### Crystals of space group Cm and their calculated mean nearest-neighbour distance and formation energy

Calculated values of the mean nearest-neighbour distance and formation energy are reported here for 7 crystals of space group Cm. All calculations used PBEsol as implemented in VASP 6.6.1.

| crystal | mean nearest-neighbour distance (Å) | formation energy (eV/atom) |
|---|---|---|
| TaNbSbAs2P | 2.620 | -0.48 |
| InSbTe2Se | 2.787 | -0.22 |
| Hg6TeSe2S3 | 2.592 | -0.16 |
| Ge3PbTe4 | 2.878 | -0.14 |
| Fe3Co3Ni4Pd2 | 2.479 | 0.05 |
| Si3Sn2 | 2.464 | 0.12 |
| Si3Ge2Pb3C4 | 2.077 | 0.71 |

In terms of formation energy, Si3Ge2Pb3C4 (0.71 eV/atom) and TaNbSbAs2P (-0.48 eV/atom) mark the two ends of the range. As a rule, though not without exception, the crystals with a larger mean nearest-neighbour distance show a lower formation energy. The tendency does not hold for Ge3PbTe4 compared with TaNbSbAs2P. Although the mean nearest-neighbour distance of Ge3PbTe4 is larger, 2.878 Å as opposed to 2.620 Å, its formation energy of -0.14 eV/atom is higher than the -0.48 eV/atom of TaNbSbAs2P. Calculations of this kind do not establish whether all of these crystals can be made, and some of them exist only on paper.